For 11 crystals that contain gallium we have calculated the band gaps with r2SCAN, using the unnamed code, and the results are collected in the following table. The mean atomic mass listed in the table follows from the formula of each crystal and does not depend on the calculations.

```
crystal     structure  band gap (eV)  mean atomic mass (u)
GaCd2          I4/mmm           0.00                  98.2
Ga3AlN4         P-4m2           2.71                  36.5
LiGaO2           R-3m           4.88                  27.2
GaN       zinc blende           2.17                  41.9
GaAl3As4         Pmm2           1.80                  56.3
Ga3InP4          Amm2           1.48                  56.0
AlGa2P3          P3m1           1.88                  43.2
GaAl3N4         P-43m           4.01                  25.8
Ga2SbP          P-4m2           0.63                  73.0
Ga2C3           P-3m1           0.00                  35.1
Ga3AlN4        Cmc2_1           2.92                  36.5
```

On the whole, crystals with a larger band gap tend to have a lower mean atomic mass, although the trend is not without exceptions. The tendency does not hold for AlGa2P3 and Ga2C3. With a larger band gap (1.88 eV against 0.00 eV), AlGa2P3 still has a higher mean atomic mass (43.2 u against 35.1 u). For the 4 crystals that contain nitrogen, the mean band gap is 2.95 eV, and for all the others it is 1.52 eV.